Crystals of space group R3m: band gaps

We calculated the band gaps of 10 crystals of space group R3m. The method was PBE, and the program was CP2K. All calculations start from structures that PBEsol had already relaxed. The mean atomic mass is not a calculated result. It follows directly from the chemical formula.

| crystal | mean atomic mass (u) | band gap (eV) |
|---|---|---|
| AlBP2 | 24.9 | 0.450 |
| Si2C3 | 18.4 | 0.522 |
| TiSi3O8 | 21.7 | 4.286 |
| TiZnNi3SiO8 | 31.8 | 1.156 |
| In3BP4 | 59.9 | 0.000 |
| Al2GaBSbAs5 | 63.1 | 0.000 |
| RuPbAs2 | 114.5 | 0.000 |
| AlFeAs2O6 | 32.9 | 0.931 |
| InAlSb2 | 96.3 | 0.465 |
| HfNbCN | 74.4 | 0.000 |

Mean atomic mass and band gap tend to move in opposite directions. Where the mean atomic mass is higher, the band gap is usually smaller. InAlSb2 and In3BP4 run against this trend. InAlSb2 has the higher mean atomic mass (96.3 u against 59.9 u). Yet its band gap is larger, at 0.465 eV against 0.000 eV. Some of these crystals exist only on paper. Calculations of this kind do not show whether all of them can be made.